## A data brief on crystals that contain arsenic: density, isotopically pure lattice thermal conductivity at 300 K and minimum optical phonon frequency

This brief collects calculated values of density, isotopically pure lattice thermal conductivity at 300 K and minimum optical phonon frequency for 8 crystals that contain arsenic. All calculations were done with r2SCAN in the unnamed plane-wave code.

```
crystal	structure	density (g/cm³)	lattice thermal conductivity at 300 K, single isotopes (W/(m K))	min. optical phonon at Γ (cm⁻¹)
Ga2In4Sb3As3	P3m1	5.51	10.02	26
In4SbAs2P	R3m	5.38	12.91	32
In6SbAs3P2	P3m1	5.30	13.30	27
AlIn4As5	R3m	5.23	17.49	34
Al4CdAs4S	R3m	3.94	19.94	42
Al3Ga3Sb5As	P3m1	4.81	24.81	31
AlGa3As2P2	R3m	4.32	37.84	58
Al4Sb3As	Amm2	4.10	43.38	56
```

The density is highest for Ga2In4Sb3As3 and lowest for Al4CdAs4S, with values of 5.51 g/cm³ and 3.94 g/cm³. On the whole, the isotopically pure lattice thermal conductivity at 300 K and the density move in opposite directions: a higher isotopically pure lattice thermal conductivity at 300 K mostly goes with a lower density. Compare AlGa3As2P2 with Al4CdAs4S: the isotopically pure lattice thermal conductivity at 300 K is 37.84 W/(m K) for AlGa3As2P2 and 19.94 W/(m K) for Al4CdAs4S, so AlGa3As2P2 has the higher isotopically pure lattice thermal conductivity at 300 K. Its density, however, is higher, 4.32 g/cm³ against 3.94 g/cm³. On average, the density is 5.36 g/cm³ for the 4 crystals that contain indium, and 4.29 g/cm³ for the rest.